We calculate the lattice parameters b of 9 crystals of space group Pm with PBEsol+D3(BJ), using SIESTA 5.4.2, and collect the results in the table below. The column with the mean atomic mass follows from the formula and does not depend on the calculations.

| crystal | mean atomic mass (u) | b (Å) |
|---|---|---|
| MgCd5Te6 | 112.66 | 4.5563 |
| MgCd2Te3 | 105.32 | 4.5551 |
| Mg5CdTe6 | 83.29 | 4.5442 |
| Ga4Sb2AsP | 78.54 | 4.1151 |
| Sb2As2Te5Se | 111.03 | 4.1075 |
| Zn4SeS3 | 54.58 | 3.7959 |
| GaIn3N4 | 58.78 | 3.4397 |
| Si5SnN8 | 26.51 | 2.9825 |
| Si2GeSnO8 | 31.29 | 2.8884 |

The lattice parameter b ranges from 2.8884 Å for Si2GeSnO8 up to 4.5563 Å for MgCd5Te6. You can see a tendency for the mean atomic mass to be higher where the lattice parameter b is larger.

Mg5CdTe6 does not fit this tendency: its lattice parameter b is larger than that of Sb2As2Te5Se (4.5442 Å against 4.1075 Å), yet its mean atomic mass is lower, 83.29 u against 111.03 u. The mean lattice parameter b is 4.5519 Å for the 3 crystals that contain cadmium and 3.5549 Å for the rest.